Using GPAW 26.7.0 with PBEsol, the maximum atomic spin moment and maximum gap near the Fermi level were calculated for each of 7 point defects in crystals that contain germanium, and the table records the results. Before these calculations, the crystal structures had been relaxed with PBE.

| crystal | crystal structure | defect | max. spin moment of an atom (μB) | max. gap near the Fermi level (eV) |
|---|---|---|---|---|
| Si3Ge2O10 | C2 | In-doped, cell of 30 atoms | 0.12 | 4.0 |
| ZrHfGe2O8 | I-4 | Ga-doped, cell of 24 atoms | 0.07 | 3.9 |
| SiGeO4 | C2 | N-doped, cell of 36 atoms | 0.32 | 2.8 |
| NaLiSi2Ge2N6 | Cm | 8.33% C | 0.23 | 2.3 |
| Si2GeN4 | I-42d | V-doped, cell of 28 atoms | 0.91 | 1.4 |
| Ti2VGeO8 | Cmm2 | Ge-on-Ti antisite (site 2 of 2), cell of 24 atoms | 0.89 | 0.6 |
| CrGeTe3 | – | 25% V, sheet | 2.89 | 0.3 |

The table showed a tendency for the maximum atomic spin moment to be smaller in crystals whose maximum gap near the Fermi level was larger. For In-doped Si3Ge2O10 compared with Ga-doped ZrHfGe2O8, the tendency was reversed. The maximum gap near the Fermi level was 4.0 eV against 3.9 eV, while the maximum atomic spin moment was 0.12 μB against 0.07 μB, so In-doped Si3Ge2O10 had the larger maximum gap near the Fermi level and still the larger maximum atomic spin moment. Taking only the 4 crystals that contain oxygen, we obtained a mean maximum gap near the Fermi level of 2.8 eV, compared with 1.3 eV for all others.